**Results for crystals that contain indium: elastic constant C12 and estimated Vickers hardness**

The following 8 crystals that contain indium were calculated with PBE+D3(BJ) in CP2K, and the table gives their elastic constant C12 and estimated Vickers hardness.

```
crystal     structure  C12 (GPa)  estimated Vickers hardness (GPa)
InSb         wurtzite         31                                 3
InBAs2          P-4m2         33                                 6
AlIn2As3         P3m1         39                                 4
In4SbP3         P-43m         45                                 4
In4SbP3         I-42m         46                                 4
InP       zinc blende         52                                 5
InAlN2          P-4m2         55                                12
InN          wurtzite        100                                 8
```

Crystals with a higher elastic constant C12 tend to have a higher estimated Vickers hardness as well, though not in every case. The tendency does not hold for In4SbP3 (I-42m) compared with InBAs2. With a higher elastic constant C12 (46 GPa, against 33 GPa for InBAs2), In4SbP3 (I-42m) has a lower estimated Vickers hardness, 4 GPa against 6 GPa. The elastic constant C12 ranges from 31 GPa for InSb to 100 GPa for InN.